## Calculated density of states near the Fermi level and defect formation energy of point defects in crystals that contain carbon

Calculated density of states near the Fermi level and defect formation energy are tabulated for 10 point defects in crystals that contain carbon. Calculations were done with PBE in Quantum ESPRESSO 7.5.

| crystal | crystal structure | defect | DOS within 0.4 eV of the Fermi level (states/eV per atom) | defect formation energy (eV) |
|---|---|---|---|---|
| Zr4C3N | R-3m | C vacancy (site 2 of 2), cell of 31 atoms | 0.24 | 1.455 |
| ZrHfCN | R3m | O interstitial, cell of 29 atoms | 0.21 | -0.239 |
| VAlC2 | P3m1 | C vacancy (next to 1 Al and 3 V), cell of 31 atoms | 0.28 | 0.094 |
| ZrHf3CN3 | R3m | Zr-on-Hf antisite (site 3 of 3), cell of 32 atoms | 0.28 | 0.057 |
| TaSi3SnC3 | Pmm2 | Sn vacancy, cell of 31 atoms | 0.38 | 2.700 |
| Ta4C3 | R3m | Ta vacancy (site 2 of 4), cell of 27 atoms | 0.44 | 3.339 |
| Ti3CN2 | P-3m1 | C-on-N antisite, cell of 24 atoms | 0.34 | 1.520 |
| Ge3C | P-4m2 | C-on-Ge antisite (next to 4 Ge), cell of 32 atoms | 0.13 | -1.401 |
| Ti2C | Fd-3m | Ti vacancy, cell of 23 atoms | 0.72 | 3.829 |
| Si3Ge2C | Cm | Ge interstitial, cell of 37 atoms | 0.10 | 2.402 |

A tendency is seen: as the defect formation energy rises, the density of states near the Fermi level mostly rises with it. Compare the Ge interstitial in Si3Ge2C (defect formation energy 2.402 eV, density of states near the Fermi level 0.10 states/eV per atom) with the Zr-on-Hf antisite in ZrHf3CN3 (defect formation energy 0.057 eV, density of states near the Fermi level 0.28 states/eV per atom). The Ge interstitial in Si3Ge2C has the higher defect formation energy, yet the lower density of states near the Fermi level. The Ti vacancy in Ti2C has the highest density of states near the Fermi level in the table, at 0.72 states/eV per atom. The Ge interstitial in Si3Ge2C has the lowest, at 0.10 states/eV per atom. Defect energies are for neutral defects, with atoms exchanged with the pure elements.